Calculated change in volume per atom, distance to the site's neighbours and substitution energy of arsenic-doped crystals that contain selenium

We begin with a table of 13 arsenic-doped crystals that contain selenium, giving the change in volume per atom, distance to the site's neighbours and substitution energy of each as calculated with SevenNet-0 in the program SevenNet.

```
crystal,crystal structure,defect,change in volume (%),mean distance to neighbours (Å),substitution energy (eV)
CdAg2SnSe2S2,Fmm2,"As-doped, cell of 32 atoms",0.70,2.5652,0.9
SnPb4Se5,R-3m,"As-doped, cell of 40 atoms",-0.27,3.0430,1.2
Mg4Te3Se,P-4m2,"As-doped, cell of 32 atoms",0.63,2.5895,1.7
MgZn4Se4S,R3m,"As-doped, cell of 30 atoms",0.35,2.5032,1.9
Pb3SeS2,P-1,"As-doped, cell of 36 atoms",0.52,3.0268,1.2
ZnHgTeSe,Pmm2,"As-doped, cell of 32 atoms",-1.35,2.5146,0.6
Zn6SeS5,P3m1,"As-doped, cell of 48 atoms",0.80,2.4020,1.9
CaSe,rock salt,"As-doped, cell of 32 atoms",0.52,2.9391,2.3
InCuSe2,I-42d,"As-doped, cell of 32 atoms",-0.25,2.4816,0.8
Be3CdSeS3,P3m1,"As-doped, cell of 32 atoms",0.21,2.1363,1.9
BaAl2Se2S2,Cccm,"As-doped, cell of 28 atoms",1.15,2.4430,2.1
Li2Se,antifluorite,"As-doped, cell of 48 atoms",-0.44,2.5397,1.9
Al2Se3,R3,"As-doped, cell of 40 atoms",0.02,2.5460,1.0
```

Knowing the substitution energy of a crystal in this table tells us little about its distance to the site's neighbours. Looking down the distance to the site's neighbours column, the values run from 2.1363 Å for As-doped Be3CdSeS3 up to 3.0430 Å for As-doped SnPb4Se5. The defects considered carry no charge, and the energies assume that atoms are exchanged with the pure elements.